Entries: 8 crystals of four elements. Columns: formation energy and volume per atom, as calculated with PBEsol in VASP. Unlike the other columns, the mean atomic mass needs no calculation: the formula fixes it.

| crystal | mean atomic mass (u) | formation energy (eV/atom) | volume per atom (Å³) |
|---|---|---|---|
| AlPd6BBi (P-6) | 98.4 | -0.41 | 14.669 |
| Hf3TaSiC (Aem2) | 126.1 | -0.46 | 15.637 |
| Ga5InAs2N4 (Cm) | 55.8 | -0.23 | 15.223 |
| Si2SnCO8 (Immm) | 26.2 | -1.56 | 8.870 |
| Sr2ZrSnO6 (P4mm) | 48.1 | -2.85 | 13.783 |
| Li3V3SeS5 (Cm) | 34.4 | -1.14 | 14.632 |
| ScGa2InN4 (Cmmm) | 44.4 | -0.48 | 10.834 |
| Ga3In2As4P (I-4m2) | 76.9 | -0.25 | 24.286 |

Of all entries, Ga5InAs2N4 has the highest formation energy at -0.23 eV/atom, while Sr2ZrSnO6 has the lowest at -2.85 eV/atom. The formation energy and the volume per atom tend to rise together, with some exceptions. AlPd6BBi and Hf3TaSiC run against this: AlPd6BBi has the higher formation energy (-0.41 eV/atom against -0.46 eV/atom), yet its volume per atom is smaller, 14.669 Å³ against 15.637 Å³. Crystals that contain indium, 3 in all, show a mean formation energy of -0.32 eV/atom. For the others the mean is -1.28 eV/atom.